## Poisson's ratio, volume per atom and band gap of crystals of three elements

The Poisson's ratio, volume per atom and band gap were calculated for 15 crystals of three elements. The method is rev-vdW-DF2. The program is VASP 6.6.1.

```
crystal                Poisson's ratio  volume per atom (Å³)  band gap (eV)
Mg3I5Cl (P31m)                   0.262                 32.66            3.5
CdPbBr4 (P2/m)                   0.296                 32.12            2.6
CsLiSe (P4/nmm)                  0.248                 28.55            2.3
Zn3H4O5 (P-3m1)                  0.298                  8.58            1.8
Hg2ICl (I4mm)                    0.351                 31.96            1.4
GaSBr (Pmmn)                     0.208                 23.06            1.4
AlSiTe (R-3m)                    0.228                 27.23            0.9
InPO3 (R3m)                      0.349                 11.92            0.9
WMo3S8 (P-6m2)                   0.213                 17.88            0.8
ScNiSb (half-Heusler)            0.240                 18.73            0.2
InGeTe3 (P-31m)                  0.269                 31.92            0.2
Pb4TeSe3 (Pm-3m)                 0.263                 30.79            0.2
LiPd2Sn (Heusler)                0.406                 15.66            0.0
CdFeO2 (P4/mmm)                  0.342                 11.75            0.0
HfNb2Te6 (P-31m)                 0.219                 27.20            0.0
```

There is no clear link between the Poisson's ratio and the volume per atom here. The Poisson's ratio is highest for LiPd2Sn (0.406) and lowest for GaSBr (0.208). Among the crystals, 3 contain oxygen. On average, their Poisson's ratio is 0.330. The remaining crystals average 0.267. For CdPbBr4, the Poisson's ratio is 0.296 and the volume per atom is 32.12 Å³. For Zn3H4O5, they are 0.298 and 8.58 Å³. So the Poisson's ratio matches closely, but the volume per atom clearly differs.